# Results: substitution energy and gap between filled and empty levels for point defects in crystals that contain zinc

This table holds the substitution energy and gap between filled and empty levels of 13 point defects in crystals that contain zinc, calculated with HSE06 in the unnamed code.

```
crystal      crystal structure                      defect  substitution energy (eV)  gap between filled and empty levels (eV)
ZnGa2O4                 spinel  Se-doped, cell of 28 atoms                      6.95                                      2.04
ZnSiN2                  Pna2_1  Sb-doped, cell of 32 atoms                      6.70                                      0.86
ZnO                   wurtzite  Se-doped, cell of 36 atoms                      5.13                                      1.81
ZrZnN2                    P3m1  Ge-doped, cell of 36 atoms                      4.27                                      0.94
Mg2Zn2HgSe5              I-4m2  As-doped, cell of 50 atoms                      3.39                                      0.00
ZnCN2                    I-42d  Se-doped, cell of 32 atoms                      2.45                                      2.10
ZnCu2SiTe4               I-42m  Sn-doped, cell of 32 atoms                      2.20                                      0.00
ZnGa2S4                  P-42m   P-doped, cell of 28 atoms                      2.04                                      1.78
HgZnTe2                  I-42d  Bi-doped, cell of 32 atoms                      1.85                                      0.00
Ba2ZnAsN                P2_1/m  In-doped, cell of 40 atoms                      1.10                                      0.00
ZnCu2SiS4               Pmn2_1  Ge-doped, cell of 32 atoms                      0.97                                      2.36
Zn2AlCuTe4               I-42m  In-doped, cell of 40 atoms                      0.39                                      2.01
ZnIn2SnAs4               I-42m   P-doped, cell of 32 atoms                      0.07                                      0.56
```

Set side by side, the gaps between filled and empty levels and substitution energies of these crystals show no clear pattern. Similar gap between filled and empty levels does not mean similar substitution energy here: Se-doped ZnO (1.81 eV, 5.13 eV) and P-doped ZnGa2S4 (1.78 eV, 2.04 eV).